Crystals with the spinel structure: calculated band gaps

For 9 crystals with the spinel structure, the table shows the band gaps. These were obtained from r2SCAN calculations in VASP. The structures used here come from an earlier relaxation with PBEsol. Unlike the other columns, the mean atomic mass comes from the formula alone.

| crystal | mean atomic mass (u) | band gap (eV) |
|---|---|---|
| MgAl2O4 | 20.3 | 6.135 |
| MgAl2S4 | 29.5 | 3.003 |
| LiMo2O4 | 37.5 | 0.000 |
| Mn2ZnS4 | 43.4 | 0.000 |
| CuRh2O4 | 47.6 | 0.000 |
| MgAl2Se4 | 56.3 | 2.215 |
| Cd2SnO4 | 58.2 | 0.726 |
| CaY2Se4 | 76.3 | 2.560 |
| In2CdSe4 | 94.0 | 0.818 |

Along MgAl2O4 6.135 eV, MgAl2S4 3.003 eV, MgAl2Se4 2.215 eV, one element is replaced by the next one down its group. Each step lowers the band gap. Knowing the mean atomic mass of a crystal here says little about its band gap. If only the 3 crystals that contain magnesium are counted, the mean band gap is 3.784 eV. The other crystals give a mean of 0.684 eV.